Fermi velocity and transverse speed of sound for a set of crystals that contain indium

Calculated with PBEsol in VASP, the Fermi velocity and transverse speed of sound of 8 crystals that contain indium are collected in the table below.

```
crystal               mean Fermi velocity (×10⁵ m/s)  transverse speed of sound (km/s)
InAgAu2 (I-4m2)                                10.94                             1.361
GaInBi2 (P-4m2)                                 6.30                             1.491
InAuPdSb (P3m1)                                 8.45                             1.673
LiInPt2 (P4/mmm)                                8.07                             2.141
In2Ni (antifluorite)                            9.78                             2.198
InBAsP (Pmm2)                                   5.10                             2.866
Cr2In (I4/mmm)                                  2.85                             3.224
V2In (I4/mmm)                                   3.44                             3.431
```

By and large, Fermi velocity decreases as transverse speed of sound increases across these crystals. Against the tendency, In2Ni shows a higher transverse speed of sound than GaInBi2 (2.198 km/s vs. 1.491 km/s), while its Fermi velocity is higher (9.78 ×10⁵ m/s vs. 6.30 ×10⁵ m/s). At the top of the transverse speed of sound range sits V2In with 3.431 km/s. At the bottom is InAgAu2 with 1.361 km/s.